## Table of mean nearest-neighbour distance and minimum direct gap for crystals of space group P6_3/mmc

The table lists mean nearest-neighbour distance and minimum direct gap for 11 crystals of space group P6_3/mmc. All values were calculated with r2SCAN in VASP 6.6.1.

| crystal | mean nearest-neighbour distance (Å) | minimum direct gap (eV) |
|---|---|---|
| NaGaO2 | 2.0380 | 1.9 |
| AlCuSe2 | 2.3281 | 1.5 |
| AlCuS2 | 2.2020 | 2.0 |
| YInCd2O5 | 2.1734 | 1.4 |
| Na3P | 2.8696 | 1.0 |
| InTlS2 | 2.7921 | 1.7 |
| Li2S | 2.2933 | 4.3 |
| AlCuO2 | 1.8755 | 2.9 |
| CsCdBr3 | 3.0090 | 3.6 |
| CaS | 2.7748 | 3.5 |
| YTlS2 | 2.8758 | 2.8 |

The minimum direct gap and the mean nearest-neighbour distance show no clear relation here. The minimum direct gap ranges from 1.0 eV for Na3P to 4.3 eV for Li2S.